Below are the volume per atom and density of states near the Fermi level of 12 crystals that contain nickel, all calculated in GPAW 26.7.0 at the PBEsol level.

```
crystal    structure  volume per atom (Å³)  DOS within 0.2 eV of the Fermi level (states/eV per atom)
FeNiB           Fmmm                  8.63                                                       0.84
NiPtAs        P4/nmm                 14.05                                                       0.73
CoNiCu2         P3m1                 10.89                                                       0.67
Ni2SeS          R-3m                 13.59                                                       0.64
LuYNi4Si4       C2/m                 14.37                                                       0.61
NaNiS2          C2/c                 17.95                                                       0.61
ZrAlNi         P-62m                 15.57                                                       0.52
LuNiPtSi2       I4mm                 15.58                                                       0.42
Al2NiRu      Heusler                 12.51                                                       0.40
NiCu7          Fm-3m                 11.28                                                       0.32
YNi2P2        I4/mmm                 13.67                                                       0.30
ZrNi3       P6_3/mmc                 12.61                                                       0.26
```

The density of states near the Fermi level is highest for FeNiB, at 0.84 states/eV per atom, and lowest for ZrNi3, at 0.26 states/eV per atom. The density of states near the Fermi level does not follow the volume per atom in any clear way here. Ni2SeS and YNi2P2 almost match in volume per atom (13.59 Å³ against 13.67 Å³). Their densities of states near the Fermi level, 0.64 states/eV per atom and 0.30 states/eV per atom, do not.